Calculated values of mean nearest-neighbour distance and surface energy are reported here for 16 films that contain tellurium. They were obtained with the unnamed plane-wave code at the PBEsol level.

| crystal | crystal structure | film | mean nearest-neighbour distance (Å) | surface energy (J/m²) |
|---|---|---|---|---|
| GeBi2Te2Se2(10-11) | R-3m | 10.7 Å | 2.76 | 0.3 |
| La3PTe2(110) | I4/mmm | 6.3 Å | 2.97 | 0.5 |
| CdPbTe2(11-20) | R-3m | 6.7 Å | 2.91 | 0.4 |
| HgZnTe2(110) | I-42d | 13.4 Å | 2.65 | 0.3 |
| Sc2TeS2(010) | Immm | 7.6 Å | 2.56 | 0.4 |
| HfGeTe(100) | P4/nmm | 3.8 Å | 2.71 | 0.9 |
| CdCu2SiTe4(100) | I-42m | 12.2 Å | 2.53 | 0.6 |
| PdPtTe4(010) | P2_1/c | 13.5 Å | 2.69 | 0.4 |
| CdHgTeSe(11-20) | R3m | 4.5 Å | 2.62 | 0.2 |
| Nb2Te3(100) | C2/m | 6.2 Å | 2.76 | 0.2 |
| Ge3Sn3Te3SeS2(010) | Cm | 12.4 Å | 2.62 | 0.3 |
| BiSb3Te5Se(010) | Cm | 8.5 Å | 2.77 | 0.4 |
| PdTe2(11-20) | CdI2 type | 6.1 Å | 2.62 | 0.7 |
| Sc2GeTe2Se2(010) | Imm2 | 14.2 Å | 2.67 | 0.3 |
| Mg2Zn4Te3S3(010) | Cm | 18.5 Å | 2.40 | 0.2 |
| Ga2GeTe(110) | I-42d | 16.8 Å | 2.50 | 0.6 |

The mean nearest-neighbour distance and the surface energy do not appear to be correlated in any obvious way for these crystals. With a mean nearest-neighbour distance of 2.71 Å for HfGeTe(100) and 2.69 Å for PdPtTe4(010), the two crystals are almost equal in this respect, but the surface energy is 0.9 J/m² for HfGeTe(100) and 0.4 J/m² for PdPtTe4(010).